This table holds minimum direct gaps of 10 crystals that contain gallium. None of it is measured. I calculated everything with PBEsol+D3 in GPAW. The geometries come from an earlier PBEsol relaxation. I took the mean atomic mass from the formula, not from the calculations.

```
crystal    structure  minimum direct gap (eV)  mean atomic mass (u)
Al3GaO6           R3                    4.860                  24.7
MgAlGaO4        Imma                    3.987                  26.4
Al5GaN6         P31m                    3.744                  24.1
Ga2O3           C2/m                    2.248                  37.5
ZnAlGaSe4        I-4                    1.905                  68.3
AlGaHgSe4        I-4                    1.352                  87.6
Ga3AsP2         P3m1                    1.248                  57.7
AlGaS3          C2/m                    0.766                  38.6
GaInN2          P3m1                    0.331                  53.1
AlGaInAs3       P3m1                    0.192                  72.7
```

The minimum direct gap is largest for Al3GaO6, with 4.860 eV, and smallest for AlGaInAs3, with 0.192 eV. Crystals with a larger minimum direct gap mostly have a lower mean atomic mass. Compare ZnAlGaSe4 and AlGaS3. The minimum direct gap of ZnAlGaSe4 is larger (1.905 eV against 0.766 eV), but its mean atomic mass, 68.3 u, is higher than that of AlGaS3, 38.6 u. The 3 crystals that contain oxygen have a mean minimum direct gap of 3.698 eV. The others average 1.363 eV.